**Surface energy, ionisation energy and minimum direct gap in films that contain magnesium from calculations**

This table lists the surface energy, ionisation energy and minimum direct gap of 15 films that contain magnesium. The values were calculated with r2SCAN in VASP.

| crystal | crystal structure | film | surface energy (J/m²) | ionisation energy (eV) | minimum direct gap (eV) |
|---|---|---|---|---|---|
| MgS2(11-20) | R-3m | 9.8 Å | 0.68 | 5.183 | 1.630 |
| MgZnO2(010) | C2/m | 4.5 Å | 2.21 | 4.541 | 0.636 |
| Ba2MgSO6(110) | Fm-3m | 8.2 Å | 1.09 | 5.167 | 1.633 |
| MgPbTeSe(11-20) | R3m | 4.3 Å | 0.20 | 5.391 | 2.542 |
| MgCdHg3S5(100) | Imm2 | 4.1 Å | 0.30 | 5.950 | 1.869 |
| MgCd3O4(010) | Amm2 | 8.6 Å | 0.91 | 5.419 | 1.050 |
| Mg4Se3S(11-20) | P-6m2 | 11.1 Å | 0.49 | 5.588 | 2.837 |
| MgCdTe2(11-20) | P3m1 | 9.2 Å | 0.29 | 5.927 | 2.532 |
| MgCd2S3(100) | Pmn2_1 | 8.2 Å | 0.52 | 6.448 | 2.625 |
| Mg2Hg2SeS3(11-20) | R3m | 4.2 Å | 0.28 | 6.288 | 2.852 |
| Mg4PBr5(10-10) | P-62m | 13.6 Å | 0.13 | 5.783 | 3.067 |
| MgC2(001) | I4/mmm | 16.9 Å | 1.09 | 6.981 | 2.639 |
| MgZn2Te3(100) | Imm2 | 10.9 Å | 0.33 | 5.629 | 2.494 |
| MgCd5SeS5(10-10) | P31m | 6.2 Å | 0.45 | 6.308 | 2.595 |
| MgCdS2(11-20) | R-3m | 7.6 Å | 0.80 | 5.420 | 1.343 |

Crystals with a higher ionisation energy tend to have a larger minimum direct gap as well. This is a general trend and not a strict rule. The trend does not hold for MgCdHg3S5(100) and Mg4Se3S(11-20). MgCdHg3S5(100) has an ionisation energy of 5.950 eV, while Mg4Se3S(11-20) has 5.588 eV. However, MgCdHg3S5(100) has a minimum direct gap of 1.869 eV, which is smaller than the 2.837 eV of Mg4Se3S(11-20). The minimum direct gap ranges from 0.636 eV for MgZnO2(010) to 3.067 eV for Mg4PBr5(10-10).